## Density and volume per atom of crystals of the CsCl type

We calculated the density and volume per atom of 12 crystals of the CsCl type with PBE, running the calculations in VASP. The table gathers the results.

| crystal | density (g/cm³) | volume per atom (Å³) |
|---|---|---|
| ZnRe | 14.81 | 14.10 |
| ScW | 10.27 | 18.49 |
| EuBi | 8.68 | 34.52 |
| NiSb | 8.62 | 17.38 |
| GdSn | 8.19 | 27.97 |
| EuMn | 6.46 | 26.57 |
| AgCl | 5.91 | 20.13 |
| BeSn | 5.84 | 18.16 |
| BaY | 4.27 | 44.03 |
| SrCl | 3.48 | 29.37 |
| SiF | 2.82 | 13.85 |
| KCl | 2.19 | 28.29 |

Start by finding the ends of the range. ZnRe has the highest density in the table, 14.81 g/cm³, and KCl has the lowest density, 2.19 g/cm³. If you look for a link between volume per atom and density here, you will not find a clear one. A useful rule is that density equals the mean atomic mass over the volume per atom. Taking the mass in u and the volume in Å³, a factor of 1.6605 converts the result to g/cm³. For ZnRe, the volume per atom is 14.10 Å³ and the density is 14.81 g/cm³. For SiF, the volume per atom is 13.85 Å³, close to that of ZnRe, but the density is 2.82 g/cm³. The 3 crystals that contain chlorine have a mean density of 3.86 g/cm³. For the others the mean is 7.77 g/cm³.